This table holds mean nearest-neighbour distance and density for 16 crystals of three elements. The values come from MACE-MPA-0+D3(BJ) calculations run in MACE. Mean atomic masses are listed for reference. They follow from the formula alone.

```
crystal   structure  mean atomic mass (u)  mean nearest-neighbour distance (Å)  density (g/cm³)
W3MoSe8       P-6m2                 106.6                                2.538              8.6
W2SeS3       Pmc2_1                  90.5                                2.426              8.1
AlGa2Sb3       Imm2                  88.6                                2.650              5.1
SnSeS         P-3m1                  76.6                                2.629              5.3
WMoS4          Pmma                  68.0                                2.405              6.3
ZrHf3O8        Amm2                  62.9                                2.064              9.3
ZnSn3O4        P4mm                  60.7                                2.161              5.9
CdZnS2         P3m1                  60.5                                2.382              4.5
Y2CdS4       spinel                  59.8                                2.608              4.0
HfTiO4         Pmmm                  48.4                                2.004              7.0
TiRhCl6          C2                  45.4                                2.373              3.3
Zr3TiO8        Amm2                  37.5                                2.014              5.6
HfSi3O8        C2/m                  32.6                                1.812              6.1
Na2SeO3        P321                  28.8                                1.951              3.4
B2AsN         P-4m2                  27.6                                1.762              4.8
Si3GeO8        C2/m                  23.7                                1.784              4.7
```

AlGa2Sb3 tops the table in mean nearest-neighbour distance with 2.650 Å, while B2AsN comes last with 1.762 Å. The mean atomic mass and the mean nearest-neighbour distance tend to rise together: a higher mean atomic mass usually comes with a larger mean nearest-neighbour distance.

WMoS4 and Y2CdS4 go against this. The mean atomic mass is 68.0 u for WMoS4 and 59.8 u for Y2CdS4, while the mean nearest-neighbour distance is 2.405 Å for WMoS4 and 2.608 Å for Y2CdS4, so WMoS4 has the smaller mean nearest-neighbour distance despite its higher mean atomic mass. A close match in mean atomic mass does not mean a close mean nearest-neighbour distance: ZnSn3O4 (60.7 u, 2.161 Å) and Y2CdS4 (59.8 u, 2.608 Å) show this.